Table: effective electron mass and minimum direct gap of crystals that contain zinc

Calculated effective electron mass and minimum direct gap for 14 crystals that contain zinc are tabulated here. Method: vdW-DF-cx, program: SIESTA.

| crystal | electron mass (mₑ) | minimum direct gap (eV) |
|---|---|---|
| Sc4ZnCdO8 (F-43m) | 0.381 | 3.1 |
| Mg5Zn2O7 (Immm) | 0.299 | 2.7 |
| Ca3ZnO4 (Pmm2) | 0.368 | 2.2 |
| TiZnCl2O2 (Pmm2) | 1.046 | 2.1 |
| ZnGeO2 (Cmc2_1) | 0.337 | 2.0 |
| ZnGeO2 (P4/nmm) | 0.485 | 1.7 |
| ZnCdP4 (F222) | 0.291 | 1.6 |
| ZnPbSeS (R3m) | 0.486 | 1.5 |
| ZnSn3O4 (P4mm) | 0.431 | 1.5 |
| Mg2ZnHgTe4 (Cm) | 0.102 | 1.1 |
| Zn6Te5Se (P3m1) | 0.122 | 1.0 |
| ZnCdAs4 (F222) | 0.074 | 0.8 |
| Mg4ZnCdAs4 (Pm) | 0.048 | 0.5 |
| ZnHgSeS (R3m) | 0.039 | 0.3 |

In most cases a larger minimum direct gap comes with a larger effective electron mass. The comparison between Mg5Zn2O7 and ZnPbSeS breaks the pattern. The minimum direct gap is 2.7 eV for Mg5Zn2O7 and 1.5 eV for ZnPbSeS, but the effective electron mass of Mg5Zn2O7, 0.299 mₑ, is smaller than the 0.486 mₑ found for ZnPbSeS.